### Crystals that contain nickel: mean nearest-neighbour distance, Grüneisen parameter and Poisson's ratio

Calculated values of mean nearest-neighbour distance, Grüneisen parameter and Poisson's ratio for 6 crystals that contain nickel follow. Method: PBEsol. Program: VASP.

| crystal | structure | mean nearest-neighbour distance (Å) | Grüneisen parameter at 300 K | Poisson's ratio |
|---|---|---|---|---|
| LuNi2 | cubic Laves | 2.6065 | 1.779 | 0.32 |
| Sc4NiPd3Sb4 | P-43m | 2.6631 | 1.677 | 0.29 |
| Al2InNi3 | P-3m1 | 2.4649 | 1.997 | 0.33 |
| NiBi | NiAs type | 2.6421 | 1.984 | 0.32 |
| Ni3IrSi8 | Pm-3m | 2.3498 | 1.671 | 0.33 |
| Mg2NiAgSb2 | P-4m2 | 2.6493 | 1.716 | 0.29 |

For Al2InNi3 the Grüneisen parameter is 1.997, the largest Grüneisen parameter listed. For Ni3IrSi8 it is 1.671, the smallest Grüneisen parameter listed. Sorting by the Grüneisen parameter gives no recognizable order in the Poisson's ratio.